This table reports calculated maximum instantaneous d-shell moment and maximum lasting d-shell moment for 11 crystals that contain titanium. The calculations were made with PBEsol+DMFT in w2dynamics. I took the structures from an earlier relaxation with r2SCAN. The DMFT results are for the paramagnetic state at 600 K. I obtained the mean atomic mass from the formula, not from the calculations.

```
crystal,structure,mean atomic mass (u),max. instantaneous moment of a d shell (μB),max. lasting moment of a d shell (μB)
TiAlIrRu,F-43m,92,1.50,0.01
Ti2FeCoSb2,R3m,76,1.86,0.94
TiAlCoRu,F-43m,59,1.54,0.04
TiMoN,Imma,53,1.73,0.11
Ti2WSi6,C222,50,1.64,0.07
TiAl10W,P312,42,1.69,0.41
TiVC,P4/nmm,37,1.91,0.41
Ti2AlC,R-3m,34,1.55,0.04
TiCr3N4,Pm-3m,32,2.99,2.71
Ti3VO8,Immm,27,1.54,0.97
TiO2,P2_1/c,27,1.16,0.00
```

Crystals with a larger maximum instantaneous d-shell moment mostly have a larger maximum lasting d-shell moment as well. Compared with Ti3VO8, TiMoN has a larger maximum instantaneous d-shell moment, 1.73 μB against 1.54 μB. Its maximum lasting d-shell moment, however, is smaller: 0.11 μB for TiMoN and 0.97 μB for Ti3VO8.

Calculations of this kind do not show whether all of these crystals can be made, and some of them exist only on paper.